# Crystals of space group P-3m1 and their calculated effective electron mass and volume per atom

In the table below are the effective electron mass and volume per atom of 10 crystals of space group P-3m1. These values were not taken from elsewhere but calculated by us with AM05 in VASP.

| crystal | electron mass (mₑ) | volume per atom (Å³) |
|---|---|---|
| AlGaCu2O4 | 0.55 | 10.448 |
| GaInCu2O4 | 0.46 | 12.344 |
| BaSrCa2Nb2O9 | 0.91 | 15.845 |
| Sc3C2Cl | 0.32 | 14.667 |
| Ba2SrCaNb2O9 | 0.92 | 15.500 |
| ScGaCu2O4 | 0.47 | 11.833 |
| ScAlCu2O4 | 0.60 | 11.312 |
| Cs2PtC2 | 0.32 | 29.058 |
| SrCa3Nb2O9 | 0.88 | 15.215 |
| AlInCu2O4 | 0.54 | 11.798 |

The effective electron mass and the volume per atom do not appear to be connected in any clear way for these crystals. Taking the mean volume per atom separately, we obtain 11.547 Å³ for the 5 crystals that contain copper and 18.057 Å³ for all others. The largest volume per atom in the table belongs to Cs2PtC2 (29.058 Å³), and the smallest to AlGaCu2O4 (10.448 Å³).